## Elastic constant C11 and Young's modulus of crystals that contain oxygen

Below you will find 15 crystals that contain oxygen, each with its elastic constant C11 and Young's modulus as calculated in UPET with PET-OMat-S.

| crystal | structure | C11 (GPa) | Young's modulus (GPa) |
|---|---|---|---|
| ScBO3 | R-3c | 322.62 | 200.55 |
| Sc2CrFeO6 | R3 | 299.07 | 199.76 |
| InBO3 | R-3c | 298.72 | 181.43 |
| Li2IrMoO6 | R-3 | 266.44 | 225.94 |
| Ca2TaVO6 | P4/mmm | 260.97 | 199.62 |
| Li2IrWO6 | R-3 | 256.27 | 216.34 |
| ScVPb2O6 | P4/mmm | 251.24 | 138.81 |
| Sr2FeOsO6 | P4/mmm | 246.19 | 187.70 |
| K3Bi2SbO9 | P4/mmm | 234.56 | 168.02 |
| Ba3CaMn4O12 | P-3m1 | 205.24 | 161.60 |
| Mn2CdSnO6 | P-3m1 | 180.64 | 120.57 |
| CrPbO3 | cubic perovskite | 167.40 | 121.68 |
| CdSn3O4 | Pm-3m | 140.10 | 84.03 |
| BaCaMo2O8 | I-4 | 99.79 | 61.71 |
| KTlO2 | Fd-3m | 44.92 | 19.86 |

The Young's modulus is highest for Li2IrMoO6 (225.94 GPa) and lowest for KTlO2 (19.86 GPa). On the whole, the Young's modulus goes up with the elastic constant C11: where the elastic constant C11 is higher, the Young's modulus is mostly higher too. An example that does not fit is InBO3, whose elastic constant C11 of 298.72 GPa is higher than the 256.27 GPa of Li2IrWO6, while its Young's modulus, at 181.43 GPa, is lower than the 216.34 GPa of Li2IrWO6.